Computed mean nearest-neighbour distance and work function of films with (0001) faces

Calculations with PBEsol in GPAW 26.7.0 provided the mean nearest-neighbour distance and work function of the 12 films with (0001) faces collected in the following table.

| crystal | crystal structure | film | mean nearest-neighbour distance (Å) | work function (eV) |
|---|---|---|---|---|
| BaSnPb2(0001) | – | 8 Å, Pb at the surface | 3.256 | 3.630 |
| Te(0001) | P3_121 | 8.0 Å | 2.948 | 4.952 |
| AgAu(0001) | – | 10 Å, Au at the surface | 2.853 | 5.206 |
| Ag(0001) | – | 7 Å, Ag at the surface | 2.852 | 4.566 |
| Ge(0001) | P6_3/mmc | 12.0 Å | 2.850 | 4.121 |
| Mo3Sn(0001) | – | 9 Å, Sn at the surface | 2.663 | 4.646 |
| Rh(0001) | hcp | 6.5 Å | 2.652 | 5.400 |
| WSi2(0001) | P6_222 | 6.6 Å | 2.520 | 4.389 |
| Al2Cu2Sn(0001) | – | 10 Å, Sn at the surface | 2.515 | 4.228 |
| MoSi2(0001) | P6_222 | 10.9 Å | 2.497 | 4.278 |
| Co(0001) | – | 12 Å, Co at the surface | 2.410 | 5.165 |
| Mn3Ge(0001) | P6_3/mmc | 8.2 Å | 2.409 | 4.737 |

In the present set, the work function offers no clear indication of the mean nearest-neighbour distance. The values of the mean nearest-neighbour distance span the interval between 2.409 Å, found for Mn3Ge(0001), and 3.256 Å, found for BaSnPb2(0001).